**Calculated degree of spin polarisation near the Fermi level, net spin moment per atom and Fermi velocity for crystals that contain copper**

The following table gives the degree of spin polarisation near the Fermi level, net spin moment per atom and Fermi velocity of 6 crystals that contain copper. The values are results of AM05 calculations carried out in Quantum ESPRESSO 7.5. Structural relaxation preceded these calculations and was done with PBEsol.

| crystal | degree of spin polarisation (%) | net moment per atom (μB) | mean Fermi velocity (×10⁵ m/s) |
|---|---|---|---|
| CoCu3 (Cmmm) | 52.32 | 0.4 | 3.390 |
| CoCu2Sn (Heusler) | 49.66 | 0.2 | 3.658 |
| CoCuPt2 (R3m) | 50.51 | 0.6 | 4.154 |
| Cu2AgRu (I-4m2) | 14.84 | 0.1 | 1.645 |
| CoCu (P4/nmm) | 60.69 | 0.8 | 3.105 |
| CoCu (WC type) | 67.72 | 0.8 | 3.078 |

On the whole, the degree of spin polarisation near the Fermi level is higher where the net spin moment per atom is larger. CoCuPt2 and CoCu3 do not fit the pattern. With 0.6 μB, CoCuPt2 has a larger net spin moment per atom than CoCu3 with 0.4 μB, yet the degree of spin polarisation near the Fermi level of CoCuPt2 (50.51 %) is lower than that of CoCu3 (52.32 %). CoCu (WC type) shows the highest degree of spin polarisation near the Fermi level in the table (67.72 %), Cu2AgRu the lowest (14.84 %).